Crystals that contain silicon: calculated Fermi velocity and volume per atom

Listed below are 13 crystals that contain silicon together with their Fermi velocity and volume per atom. These quantities were computed at the vdW-DF-C09 level, and SIESTA was used for all calculations.

```json
[
  {"crystal": "Ni3Si", "structure": "Cu3Au type", "mean Fermi velocity (×10⁵ m/s)": 1.7, "volume per atom (Å³)": 10.441},
  {"crystal": "MnAlCoSi", "structure": "F-43m", "mean Fermi velocity (×10⁵ m/s)": 3.1, "volume per atom (Å³)": 11.072},
  {"crystal": "ZrHfSi2", "structure": "P4/mmm", "mean Fermi velocity (×10⁵ m/s)": 3.9, "volume per atom (Å³)": 19.033},
  {"crystal": "SiTe2", "structure": "CdI2 type", "mean Fermi velocity (×10⁵ m/s)": 5.1, "volume per atom (Å³)": 27.677},
  {"crystal": "Si3C", "structure": "P3m1", "mean Fermi velocity (×10⁵ m/s)": 5.3, "volume per atom (Å³)": 14.839},
  {"crystal": "SiC", "structure": "rock salt", "mean Fermi velocity (×10⁵ m/s)": 5.4, "volume per atom (Å³)": 8.441},
  {"crystal": "BaSi2", "structure": "P6/mmm", "mean Fermi velocity (×10⁵ m/s)": 5.4, "volume per atom (Å³)": 24.863},
  {"crystal": "CaSi2", "structure": "fluorite", "mean Fermi velocity (×10⁵ m/s)": 6.0, "volume per atom (Å³)": 23.668},
  {"crystal": "PtSi2", "structure": "fluorite", "mean Fermi velocity (×10⁵ m/s)": 6.8, "volume per atom (Å³)": 16.392},
  {"crystal": "NiSi2", "structure": "fluorite", "mean Fermi velocity (×10⁵ m/s)": 6.9, "volume per atom (Å³)": 13.318},
  {"crystal": "PdSi2", "structure": "fluorite", "mean Fermi velocity (×10⁵ m/s)": 8.3, "volume per atom (Å³)": 16.354},
  {"crystal": "Cd2Si", "structure": "antifluorite", "mean Fermi velocity (×10⁵ m/s)": 9.6, "volume per atom (Å³)": 21.803},
  {"crystal": "Pt2Si", "structure": "I4/mmm", "mean Fermi velocity (×10⁵ m/s)": 10.8, "volume per atom (Å³)": 15.585}
]
```

Of all entries, Pt2Si shows the highest Fermi velocity (10.8 ×10⁵ m/s) and Ni3Si the lowest (1.7 ×10⁵ m/s). When the volume per atom is compared with the Fermi velocity, no clear pattern emerges. Down the group, the Fermi velocity varies without a consistent direction: NiSi2 6.9 ×10⁵ m/s, PdSi2 8.3 ×10⁵ m/s, PtSi2 6.8 ×10⁵ m/s. Although Si3C and BaSi2 have nearly equal values of the Fermi velocity, 5.3 ×10⁵ m/s and 5.4 ×10⁵ m/s, the volume per atom is 14.839 Å³ for Si3C and 24.863 Å³ for BaSi2.